We calculated mean nearest-neighbour distance and density for 17 crystals that contain lead with LDA in SIESTA, and the results are collected in the table below. Unlike the other columns, mean atomic mass follows from the chemical formula alone.

\begin{tabular}{lrrrr}
\hline
crystal & structure & mean nearest-neighbour distance (Å) & density (g/cm³) & mean atomic mass (u) \\
\hline
GePb & wurtzite & 2.72 & 7.45 & 139.91 \\
SrFePbBi & I4/mmm & 2.94 & 9.00 & 139.91 \\
Cd4Pb2Te3Se3 & P3m1 & 2.71 & 6.23 & 123.65 \\
Nb3Pb & Pm-3n & 2.72 & 10.93 & 121.48 \\
Sc2Pb2Se5 & P-3m1 & 2.78 & 6.64 & 99.91 \\
CdPbS2 & P3m1 & 2.58 & 5.58 & 95.93 \\
WPb3O6 & Fm-3m & 2.17 & 9.75 & 90.14 \\
SnPbO2 & Pbcm & 2.18 & 8.42 & 89.48 \\
Ag2SnPbS4 & C2/m & 2.66 & 6.99 & 83.74 \\
NbPb2O4 & I4/mmm & 2.13 & 9.29 & 81.61 \\
BaHf2PbO6 & P4/mmm & 2.21 & 9.62 & 79.75 \\
ZrHfPb2O6 & R3m & 2.11 & 9.26 & 78.01 \\
BaSrPb2O6 & Pmma & 2.25 & 8.04 & 73.53 \\
ZrSnPb2O6 & I4/m & 2.17 & 8.84 & 72.03 \\
Sr2HfPbO6 & C2/m & 2.14 & 7.92 & 65.69 \\
BaNb2PbO6 & P4/mmm & 2.18 & 7.90 & 62.63 \\
PbTiO3 & P4mm & 2.03 & 8.39 & 60.61 \\
\hline
\end{tabular}

In most cases a higher mean atomic mass goes along with a larger mean nearest-neighbour distance. WPb3O6 and BaSrPb2O6 are a case where it does not hold. WPb3O6 has 90.14 u for mean atomic mass and BaSrPb2O6 has 73.53 u, yet the mean nearest-neighbour distance of WPb3O6 is smaller, at 2.17 Å against 2.25 Å. Likewise, NbPb2O4 has a higher mean atomic mass than BaNb2PbO6 (81.61 u against 62.63 u), but a mean nearest-neighbour distance that is smaller (2.13 Å against 2.18 Å).